## Results for crystals of space group P4/nmm that contain carbon: formation energy, lattice parameter c and volume per atom

For 11 crystals of space group P4/nmm that contain carbon, the formation energy, lattice parameter c and volume per atom were calculated with VASP at the PBEsol level. The results are given in the table. Unlike the other quantities, the mean atomic mass follows from the composition alone and was not obtained from the calculations.

\begin{tabular}{lrrrr}
\hline
crystal & mean atomic mass (u) & formation energy (eV/atom) & c (Å) & volume per atom (Å³) \\
\hline
LaRuC & 84.00 & -0.0488 & 8.193 & 18.80 \\
NbSiC & 44.33 & -0.1600 & 6.897 & 11.85 \\
ZrVC2 & 41.55 & -0.5481 & 8.757 & 10.89 \\
YNiBC & 42.61 & -0.5692 & 7.491 & 11.77 \\
LuNiBC & 64.12 & -0.5885 & 7.464 & 11.16 \\
ZrNbC2 & 52.04 & -0.7754 & 9.093 & 11.83 \\
ZrTaC2 & 74.05 & -0.8062 & 9.099 & 11.78 \\
HfTaC2 & 95.87 & -0.8643 & 9.028 & 11.53 \\
Nb2CN & 52.96 & -0.9312 & 8.866 & 10.75 \\
ZrHfC2 & 73.43 & -0.9809 & 9.276 & 12.47 \\
ZrNbCN & 52.54 & -1.2882 & 9.057 & 11.46 \\
\hline
\end{tabular}

The extremes of the lattice parameter c are given by ZrHfC2 with 9.276 Å at the upper end and by NbSiC with 6.897 Å at the lower end. Where the formation energy is higher, the lattice parameter c is mostly smaller. ZrNbC2 goes against this: its formation energy is higher than that of Nb2CN (-0.7754 eV/atom against -0.9312 eV/atom), yet its lattice parameter c is larger (9.093 Å against 8.866 Å). For LaRuC relative to LuNiBC, too, the tendency is not observed. With -0.0488 eV/atom against -0.5885 eV/atom, the formation energy of LaRuC is higher, whereas its lattice parameter c of 8.193 Å is larger than the value of 7.464 Å found for LuNiBC. In the series ZrVC2 8.757 Å, ZrNbC2 9.093 Å, ZrTaC2 9.099 Å, where a single element is replaced by the next element down its group, the lattice parameter c rises at each step. The mean lattice parameter c is 9.056 Å for the 5 crystals that contain zirconium and 7.990 Å for those that do not. Whether all of these crystals can be made is not shown by calculations of this kind, and some of them exist only on paper.